Calculated band gaps for crystals that contain oxygen

HSEsol calculations in the unnamed plane-wave code supplied the band gaps of the 12 crystals that contain oxygen in the following table. Structural relaxation preceded these calculations and was done with PBE. The column of mean atomic mass derives from the formula alone, not from the calculations.

| crystal | structure | mean atomic mass (u) | band gap (eV) |
|---|---|---|---|
| LaCoO3 | R-3c | 49.17 | 0.00 |
| BaRuO3 | cubic perovskite | 57.28 | 0.00 |
| BaPbO3 | cubic perovskite | 78.51 | 0.00 |
| Ca2ZrHfO6 | P4/mmm | 44.59 | 4.91 |
| ScZn2Ga3O8 | R-3m | 36.63 | 4.04 |
| MgZn2CdO4 | Amm2 | 41.43 | 2.14 |
| RbScO2 | P6_3/mmc | 40.61 | 5.01 |
| VCr2AlO6 | R3 | 27.79 | 3.09 |
| Be3CdO4 | Amm2 | 25.43 | 3.73 |
| BaTiO3 | P4mm | 46.64 | 3.23 |
| BaRu2SnO6 | Imm2 | 55.42 | 0.00 |
| Li2NbSbO6 | R-3 | 32.45 | 4.15 |

Dividing the table by whether the crystals contain barium gives a mean band gap of 0.81 eV for the 4 that do and 3.38 eV for those that do not. Sorting the table by band gap shows the mean atomic mass decreasing for the most part. An exception is Ca2ZrHfO6: its band gap is larger than that of VCr2AlO6 (4.91 eV against 3.09 eV), yet its mean atomic mass is higher (44.59 u against 27.79 u).